**Crystals of space group R3m that contain sulfur: shear modulus, maximum zone-centre phonon frequency without LO shift, longitudinal speed of sound and elastic constant C11**

Calculations with PBEsol, carried out in VASP, yielded the shear modulus, maximum zone-centre phonon frequency without LO shift, longitudinal speed of sound and elastic constant C11 of the 6 crystals of space group R3m that contain sulfur shown in the table.

| crystal | shear modulus (GPa) | max. phonon at Γ, no LO shift (cm⁻¹) | longitudinal speed of sound (km/s) | C11 (GPa) |
|---|---|---|---|---|
| MgCd3Te2S2 | 14.34 | 360.7 | 3.690 | 70.3 |
| MgHgS2 | 16.51 | 329.1 | 4.012 | 88.9 |
| MgCdS2 | 17.64 | 335.0 | 4.856 | 90.0 |
| ZnHgS2 | 22.39 | 324.0 | 3.954 | 96.7 |
| MgZnS2 | 24.00 | 361.8 | 5.688 | 107.1 |
| CdSnSeS | 25.30 | 192.8 | 4.037 | 103.0 |

Crystals with a higher longitudinal speed of sound tend to have a higher elastic constant C11 as well. The tendency is not followed by MgHgS2 and ZnHgS2. Although the longitudinal speed of sound of MgHgS2 is higher (4.012 km/s against 3.954 km/s), its elastic constant C11 is lower than that of ZnHgS2 (88.9 GPa against 96.7 GPa).